Below are 7 crystals of two elements. For each one the density and birefringence were calculated with PBE, using Quantum ESPRESSO 7.5.

```
crystal,structure,density (g/cm³),"birefringence, extraordinary less ordinary index"
TiO2,P4_2/nmc,4.33,-0.48
Rb2Se,antifluorite,3.10,0.00
CsCl,CsCl type,3.77,0.00
ZnS,zinc blende,3.99,0.00
CdS,zinc blende,4.59,0.00
SiO2,P6_322,2.05,0.00
Li3P,P6_3/mmc,1.47,0.04
```

CdS has the highest density in the table, 4.59 g/cm³. The lowest density belongs to Li3P, with 1.47 g/cm³. As a rule, the birefringence is lower in the crystals whose density is higher. The rule is not strict. The trend has exceptions. One is CdS. Its density is 4.59 g/cm³, above the 4.33 g/cm³ of TiO2. But its birefringence, 0.00, is higher than the -0.48 of TiO2.